# Calculated ionisation energy, electron affinity and band gap of films with (110) faces

Here we collect 15 films with (110) faces and their ionisation energy, electron affinity and band gap. Every value was calculated with r2SCAN, using VASP.

```
crystal	crystal structure	film	ionisation energy (eV)	electron affinity (eV)	band gap (eV)
C(110)	diamond	6.3 Å, H-capped	3.32	0.637	2.69
Li2S(110)	antifluorite	16.1 Å	5.69	1.670	4.02
Ba2S3(110)	I4_1md	8.3 Å	4.59	2.120	2.47
AlCuS2(110)	I-42d	3.7 Å	6.06	2.986	3.08
Mg2C(110)	antifluorite	15.3 Å	4.10	3.161	0.94
MgTe(110)	zinc blende	11.5 Å	6.08	3.167	2.91
ThGeO4(110)	I4_1/amd	12.8 Å	7.35	3.200	4.15
GaCuS2(110)	I-42d	11.3 Å	5.49	3.784	1.71
SiO2(110)	C222_1	8.8 Å	7.33	3.964	3.36
GaP(110)	zinc blende	9.7 Å	5.57	4.309	1.26
Al7Sb2As5(110)	–	14 Å, Sb at the surface	4.98	4.352	0.63
TaAlO4(110)	I4_1md	6.9 Å	8.29	4.421	3.87
ZnF2(110)	rutile	6.8 Å	8.70	4.696	4.00
AlP(110)	zinc blende	5.8 Å	5.76	5.067	0.69
GeO2(110)	I-42d	7.2 Å	8.43	5.537	2.89
```

On the whole, the band gap and the ionisation energy go up together: a larger band gap tends to come with a higher ionisation energy. Li2S(110) and GeO2(110) do not follow this. The band gap of Li2S(110) is larger (4.02 eV versus 2.89 eV), but its ionisation energy of 5.69 eV is lower than the 8.43 eV of GeO2(110). The band gap hardly differs between Li2S(110) (4.02 eV) and ZnF2(110) (4.00 eV). The ionisation energy does, though: 5.69 eV for Li2S(110), 8.70 eV for ZnF2(110).